The table below lists the maximum shift of a host atom and outward shift of the neighbours of 15 point defects in crystals that contain germanium, all calculated with PBE in GPAW.

```
crystal	crystal structure	defect	max. shift of a host atom (Å)	mean outward shift of neighbours (Å)
Ge2Sn4Te5Se	P3m1	Ge-on-Te antisite (site 1 of 5), cell of 36 atoms	0.335	-0.325
GeBi2Te4	–	Ge-on-Te antisite (next to 6 Bi), sheet, cell of 28 atoms	0.251	-0.189
Si7Ge3	C2	Si vacancy (site 3 of 4), cell of 29 atoms	0.313	-0.222
NbGe2	P6_222	Ge-on-Nb antisite, cell of 27 atoms	0.211	0.057
Ge2SnPb2C	P3m1	Ge vacancy (next to 4 Pb), cell of 23 atoms	0.462	-0.390
Si3Ge4Sn	Pm	Ge-on-Si antisite (next to 1 Ge and 3 Si), cell of 32 atoms	0.049	0.046
SiGe3	P-4m2	Ge-on-Si antisite, cell of 32 atoms	0.045	0.045
Si9Ge	Cm	Ge-on-Si antisite (site 1 of 9), cell of 30 atoms	0.045	0.043
SiGe	Cm	Ge-on-Si antisite (site 2 of 6), cell of 36 atoms	0.045	0.044
SiGe11	Cm	Ge vacancy (site 7 of 11), cell of 23 atoms	0.345	-0.165
Si3Ge7	R3m	Ge vacancy (site 6 of 7), cell of 29 atoms	0.346	-0.303
Si9Ge5	Cm	Ge vacancy (site 1 of 5), cell of 27 atoms	1.052	-0.385
SiGe5	R3	Ge vacancy (site 5 of 6), cell of 23 atoms	0.583	-0.328
SiGe7	R3m	Si vacancy, cell of 31 atoms	0.524	-0.153
Si3Ge5	P3m1	Ge-on-Si antisite (site 2 of 3), cell of 32 atoms	0.047	0.038
```

Although the outward shift of the neighbours of the Ge vacancy in Ge2SnPb2C (-0.390 Å) is almost equal to that of the Ge vacancy in Si9Ge5 (-0.385 Å), the two crystals differ markedly in maximum shift of a host atom: 0.462 Å against 1.052 Å. Crystals with a larger outward shift of the neighbours mostly have a smaller maximum shift of a host atom, although the trend is not strict. One exception to this is the Ge-on-Nb antisite in NbGe2, which has a larger outward shift of the neighbours than the Ge-on-Si antisite in Si9Ge (0.057 Å against 0.043 Å), yet its maximum shift of a host atom of 0.211 Å is larger than the 0.045 Å of the Ge-on-Si antisite in Si9Ge. A further exception is found in the Si vacancy in SiGe7 and the Ge-on-Te antisite in Ge2Sn4Te5Se, where the Si vacancy in SiGe7 has the larger outward shift of the neighbours of the two (-0.153 Å versus -0.325 Å) while its maximum shift of a host atom (0.524 Å) is larger than that of the Ge-on-Te antisite in Ge2Sn4Te5Se (0.335 Å).